Take 11 crystals of space group P-4m2. Their band gaps, as listed below, were obtained from PBE0@PBE calculations in GPAW 26.7.0. Before these calculations, the crystal structures had been relaxed. The method for that was PBEsol. One column is different. The mean atomic mass comes from the formula, not from the calculations.

```
crystal,mean atomic mass (u),band gap (eV)
ZrHf3O8,62.89,7.0
MgZnO2,30.42,4.5
YNbO4,40.97,4.5
MgZnSe2,61.91,3.5
AlInP2,50.94,2.9
Al3GaAs2P2,45.31,2.8
Al6AsP5,32.64,2.8
GaAlAs2,61.64,2.4
YInN2,57.94,2.2
Ga3InTl2P6,76.55,1.8
Si7Ge,33.65,1.7
```

In the table, ZrHf3O8 has the largest band gap. That value is 7.0 eV. At the other end sits Si7Ge, with 1.7 eV. Put the mean atomic mass next to the band gap. No clear pattern shows up in this set. Now split the table. 3 crystals contain oxygen. Their mean band gap is 5.3 eV. The others average 2.5 eV.